### Films with (11-20) faces: electron affinity and minimum direct gap

The table below lists the electron affinity and minimum direct gap of 8 films with (11-20) faces. All values were calculated with PBE in VASP. The geometries used here come from an earlier relaxation with PBEsol.

```
crystal           crystal structure             film  electron affinity (eV)  minimum direct gap (eV)
AlB2Sb2As(11-20)               P3m1            7.6 Å                    4.43                    0.668
AlInAs2(11-20)                  R3m            4.2 Å                    3.64                    1.863
LiScTe2(11-20)                  R3m            4.6 Å                    3.88                    1.714
LiTaO3(11-20)                   R3c           10.3 Å                    3.26                    3.530
CdSiN2(11-20)                   R3m            9.4 Å                    4.59                    0.432
LiGaO2(11-20)                  R-3m            7.3 Å                    3.33                    2.519
Si3Sn(11-20)                    R3m  4.0 Å, H-capped                    3.01                    2.044
CdGeAsP(11-20)                  R3m            4.1 Å                    4.30                    1.142
```

The minimum direct gap ranges from 0.432 eV for CdSiN2(11-20) to 3.530 eV for LiTaO3(11-20). Crystals with a larger minimum direct gap tend to have a smaller electron affinity. The tendency does not hold for LiTaO3(11-20) and Si3Sn(11-20): LiTaO3(11-20) has the larger minimum direct gap, 3.530 eV against 2.044 eV, but a larger electron affinity, 3.26 eV against 3.01 eV. The mean minimum direct gap is 2.588 eV for the 3 crystals that contain lithium. It is 1.230 eV for all other crystals in the table.